Point defects in crystals that contain lithium: change in volume per atom and distance to the site's neighbours

Calculated change in volume per atom and distance to the site's neighbours (method SevenNet-0, code SevenNet) are tabulated for 11 point defects in crystals that contain lithium.

| crystal | crystal structure | defect | change in volume (%) | mean distance to neighbours (Å) |
|---|---|---|---|---|
| LiNbO2 | P6_3/mmc | Si-doped, cell of 32 atoms | 12.1 | 2.631 |
| LiF | I4/mmm | Cd-doped, +0.5% biaxial strain in the (001) plane, cell of 32 atoms | 7.6 | 2.324 |
| Li2AgF4 | C2/c | 25% Mg | 4.2 | 2.008 |
| BaLiP | P-62m | 16.7% Se | 3.1 | 3.354 |
| Li2BiAsO6 | R3 | Sn-doped, cell of 40 atoms | 2.1 | 2.109 |
| Li3Sb | P6_3/mmc | 4.17% Hg | 1.0 | 2.965 |
| LiH | rock salt | 6.25% Ni | 0.6 | 1.723 |
| LiC | Immm | Mg-doped, −1% biaxial strain in the (001) plane, cell of 64 atoms | 0.3 | 2.349 |
| LiMg7 | P-6m2 | Zn-doped, +0.5% biaxial strain in the (0001) plane, cell of 24 atoms | −1.4 | 3.113 |
| LiGaAu | half-Heusler | 25% Cu | −1.8 | 2.632 |
| Li6ClF5 | P2/m | O-doped, cell of 24 atoms | −5.8 | 2.055 |

The largest distance to the site's neighbours belongs to BaLiP with 16.7% Se and the smallest distance to the site's neighbours to LiH with 6.25% Ni. Sorting by change in volume per atom leaves the distance to the site's neighbours without a recognizable pattern. Splitting the table into the 3 crystals that contain fluorine and the rest gives mean distances to the site's neighbours of 2.129 Å and 2.610 Å.